The table lists the mean nearest-neighbour distance, formation energy and minimum direct gap of 19 crystals that contain phosphorus, calculated at the rSCAN level with GPAW 26.7.0. The mean atomic mass is not a computed quantity but follows directly from the chemical formula.

```
crystal	structure	mean nearest-neighbour distance (Å)	formation energy (eV/atom)	mean atomic mass (u)	minimum direct gap (eV)
AlBPN	P3m1	1.7687	-0.8806	21	1.7
BP	zinc blende	1.9623	-0.4854	21	3.6
AlP	zinc blende	2.3694	-0.7753	29	3.9
GaBPN	P3m1	1.7772	-0.4964	31	0.7
Al4AsP3	I-42m	2.3800	-0.7403	34	1.9
GaBP2	R3m	2.0792	-0.2083	36	1.4
AgPO3	R3m	1.6867	-1.3257	37	2.0
GaAlP2	P3m1	2.3685	-0.6369	40	2.0
Al3As2P	Cmc2_1	2.3996	-0.6820	44	2.5
AlInP2	P3m1	2.4138	-0.5455	51	2.0
Ga2AsP	R3m	2.3947	-0.4809	61	1.4
Ga2AsP	Cm	2.3940	-0.4847	61	1.5
Ga4As3P	Amm2	2.4184	-0.4693	67	1.2
InBSbP	P3m1	2.2057	0.0482	70	0.7
Zn2PI	P3m1	2.4053	-0.4341	72	1.2
InP	zinc blende	2.5516	-0.3838	73	1.0
In2AsP	R3m	2.5754	-0.3809	84	0.5
In3SbP2	I-4m2	2.6176	-0.2910	88	0.3
In4As3P	Amm2	2.5989	-0.3844	89	0.3
```

Among the crystals considered, In3SbP2 has the largest mean nearest-neighbour distance (2.6176 Å), while AgPO3 has the smallest (1.6867 Å). With some exceptions, the crystals with a larger mean nearest-neighbour distance also show a higher mean atomic mass. One departure from the trend concerns Al3As2P and InBSbP: the mean nearest-neighbour distance of Al3As2P is larger (2.3996 Å versus 2.2057 Å), yet its mean atomic mass (44 u) is lower than that of InBSbP (70 u). With mean nearest-neighbour distance values of 2.3685 Å and 2.4053 Å, GaAlP2 and Zn2PI are nearly matched, yet their mean atomic mass is 40 u and 72 u, respectively.